**Computed mean nearest-neighbour distance and density in a set of crystals that contain tin**

For 11 crystals that contain tin, the mean nearest-neighbour distance and density were calculated with optB88-vdW, using VASP. The results are given in the following table. The column for mean atomic mass is obtained from the formula of each crystal and not from the calculations.

```
crystal     structure  mean nearest-neighbour distance (Å)  mean atomic mass (u)  density (g/cm³)
GaAuPd2Sn        P3m1                               2.6421                119.65           10.428
Ge5SnTeSe5       P3m1                               2.7666                 83.69            5.496
Si3Sn             R3m                               2.4300                 50.74            3.517
GeSn3O8          Immm                               1.9850                 46.40            6.543
NiCu2Sn       Heusler                               2.6332                 76.12            8.993
BeAg2SnS4         I-4                               2.2715                 58.96            4.556
SiSn3           P-4m2                               2.7170                 96.05            4.966
SnSO           P4/nmm                               2.4161                 55.59            5.658
SiSn         wurtzite                               2.6277                 73.40            4.344
SnS2           P6_3mc                               2.6055                 60.94            4.310
GeSnSe3S           Pm                               2.5936                 76.72            5.252
```

The mean nearest-neighbour distance ranges from 1.9850 Å for GeSn3O8 to 2.7666 Å for Ge5SnTeSe5. A larger mean nearest-neighbour distance mostly goes together with a higher mean atomic mass in this table. Compared with GaAuPd2Sn, Ge5SnTeSe5 has a larger mean nearest-neighbour distance, 2.7666 Å against 2.6421 Å. Its mean atomic mass, however, is lower: 83.69 u against 119.65 u. Although GaAuPd2Sn and NiCu2Sn are close in mean nearest-neighbour distance, at 2.6421 Å and 2.6332 Å, their mean atomic mass is 119.65 u and 76.12 u respectively.